Each row of the table belongs to one of 7 crystals that contain mercury and gives effective electron mass, band gap and effective hole mass, calculated with PBE+D3 in SIESTA. The crystal structures were relaxed beforehand with another method, PBEsol.

| crystal | structure | electron mass (mₑ) | band gap (eV) | hole mass (mₑ) |
|---|---|---|---|---|
| MgHg4S5 | I-4m2 | 0.048 | 0.30 | 0.1 |
| AlInHgTe4 | I-4 | 0.114 | 1.18 | 0.2 |
| MgHg2PbS4 | P3m1 | 0.165 | 0.79 | 0.3 |
| MgZnHg2S4 | P3m1 | 0.103 | 0.47 | 0.3 |
| ZnHgSnS4 | I-4 | 0.211 | 1.51 | 0.4 |
| Mg2Cd2HgS5 | R3m | 0.156 | 1.17 | 0.4 |
| MgZn3HgS5 | R3m | 0.167 | 1.21 | 0.5 |

On the whole, the crystals with a larger effective electron mass are also those with a larger band gap, with some exceptions. MgHg2PbS4 runs against this: its effective electron mass is larger than that of AlInHgTe4 (0.165 mₑ against 0.114 mₑ), yet its band gap, 0.79 eV, is smaller than the 1.18 eV of AlInHgTe4. At the top of the range, ZnHgSnS4 reaches a band gap of 1.51 eV. At the bottom stands MgHg4S5 with 0.30 eV.